Minimum optical phonon frequency and density of crystals that contain nitrogen

SevenNet was used to calculate minimum optical phonon frequency and density at the SevenNet-l3i5 level for 8 crystals that contain nitrogen, and the table reports the values obtained.

| crystal | min. optical phonon at Γ (cm⁻¹) | density (g/cm³) |
|---|---|---|
| Fe7NiN2 (P4/mmm) | 25 | 7.749 |
| CrW2N3 (P-6m2) | −56 | 13.068 |
| Ti2Nb3WN6 (P3m1) | 39 | 8.477 |
| Sc2AlInN4 (P2/m) | 91 | 5.304 |
| V7WCN5 (Amm2) | −102 | 7.392 |
| Al3As3N8 (Pm) | 110 | 4.109 |
| InCu2N (R-3m) | 71 | 7.770 |
| GaIn5N6 (Cm) | 87 | 6.566 |

Minimum optical phonon frequency ranges from −102 cm⁻¹ for V7WCN5 to 110 cm⁻¹ for Al3As3N8. A higher minimum optical phonon frequency is mostly accompanied by a lower density. Compare Ti2Nb3WN6 (minimum optical phonon frequency 39 cm⁻¹, density 8.477 g/cm³) with V7WCN5 (minimum optical phonon frequency −102 cm⁻¹, density 7.392 g/cm³). Here the crystal with the higher minimum optical phonon frequency has the higher density. The table gives the computed phonon frequencies. Imaginary frequencies appear with a negative sign and show that the structure, in this form, is not stable. Whether each of these crystals can actually be made is not determined by such calculations. Some are known only on paper.